Using MACE with MACE-MPA-0, the mean nearest-neighbour distance, elastic constant C33 and elastic constant C13 were calculated for each of 10 crystals of space group P-6m2, and the table records the results.

| crystal | mean nearest-neighbour distance (Å) | C33 (GPa) | C13 (GPa) |
|---|---|---|---|
| ZrTaAlC | 2.3892 | 247.06 | 90 |
| CaZnO2 | 2.1797 | 168.36 | 62 |
| Fe3Ni3Sn2 | 2.5383 | 255.56 | 91 |
| Fe3Cu3Sn2 | 2.5425 | 171.18 | 76 |
| ZrHfWC | 2.4124 | 226.91 | 90 |
| LiZn7 | 2.7286 | 78.47 | 48 |
| Mn6AuIr | 2.5674 | 137.16 | -30 |
| NiAgIr6 | 2.6897 | 432.20 | 203 |
| ZnBeS2 | 2.2020 | 53.67 | 49 |
| GaSb2P3 | 2.5344 | 65.00 | 25 |

In this set, the mean nearest-neighbour distance ranged from 2.1797 Å for CaZnO2 to 2.7286 Å for LiZn7. Sorting the crystals by mean nearest-neighbour distance left their elastic constant C33 values in no recognisable order. Nearly equal mean nearest-neighbour distances did not mean similar elastic constants C33: Fe3Ni3Sn2 and GaSb2P3, at 2.5383 Å and 2.5344 Å, had elastic constants C33 of 255.56 GPa and 65.00 GPa.